In the table below are the Grüneisen parameter, transverse speed of sound and linear thermal expansion coefficient at 300 K of 10 crystals of space group P-4m2. These values were not taken from elsewhere but calculated by us with PBEsol in VASP. The column for mean atomic mass is derived from the formulas alone and required no calculation.

| crystal | mean atomic mass (u) | Grüneisen parameter at 300 K | transverse speed of sound (km/s) | linear thermal expansion at 300 K (×10⁻⁶/K) |
|---|---|---|---|---|
| Li2Al2SiGe | 28.09 | 1.1 | 4.41 | 12 |
| Al3InP4 | 39.96 | 0.5 | 3.68 | 3 |
| AlIn3P4 | 61.92 | 0.6 | 2.86 | 4 |
| GaIn3P4 | 67.26 | 0.6 | 2.77 | 5 |
| Al3GaSb4 | 79.71 | 0.6 | 2.55 | 5 |
| NbVFe2Sb2 | 83.18 | 1.7 | 2.88 | 7 |
| Nb2FeRuSb2 | 97.71 | 1.6 | 2.94 | 6 |
| MgCd3Te4 | 108.99 | 0.5 | 1.59 | 5 |
| TaNbRu2Sb2 | 119.92 | 1.6 | 2.66 | 6 |
| YScPt2Sb2 | 127.92 | 1.8 | 2.42 | 9 |

As the mean atomic mass becomes higher, the transverse speed of sound generally becomes lower, though a few crystals may depart from this pattern. Against this trend, Nb2FeRuSb2 combines a higher mean atomic mass than GaIn3P4 (97.71 u versus 67.26 u) with a transverse speed of sound that is higher (2.94 km/s versus 2.77 km/s). For the rest of the table the mean transverse speed of sound is 2.54 km/s, whereas for the 4 crystals that contain aluminium it is 3.38 km/s. Among these crystals, Li2Al2SiGe has the highest transverse speed of sound, at 4.41 km/s, while MgCd3Te4 has the lowest, at 1.59 km/s. The calculations do not establish that all of these crystals can be made, and some of them are purely hypothetical.